Listed here are band gaps for 10 crystals of space group Cm that contain sulfur. They were obtained from calculations with GPAW at the PBEsol level. All calculations used geometries relaxed beforehand with r2SCAN. The mean atomic mass is not a calculated quantity. It follows directly from the chemical formula. As usual for PBEsol, the calculated band gaps are expected to be smaller than measured values.

| crystal | mean atomic mass (u) | band gap (eV) |
|---|---|---|
| MgZn2S3 | 41.9 | 2.25 |
| MgCu2SiSe3S | 56.1 | 0.87 |
| Pb6Te3Se2S | 151.3 | 0.59 |
| Cd6Se5S | 91.8 | 0.46 |
| Cd7Te5SeS | 109.7 | 0.36 |
| Mg2Ge2Te3S3 | 67.3 | 0.00 |
| Zn3Hg5Se4S4 | 102.7 | 0.00 |
| CuAgGeS3 | 56.7 | 0.00 |
| KNaAg4S3 | 65.5 | 0.00 |
| Cu2HgPbSeS3 | 88.8 | 0.00 |

The 3 crystals that contain magnesium have a mean band gap of 1.04 eV. For the others the mean is 0.20 eV. In these data the band gap is not a useful indicator of the mean atomic mass.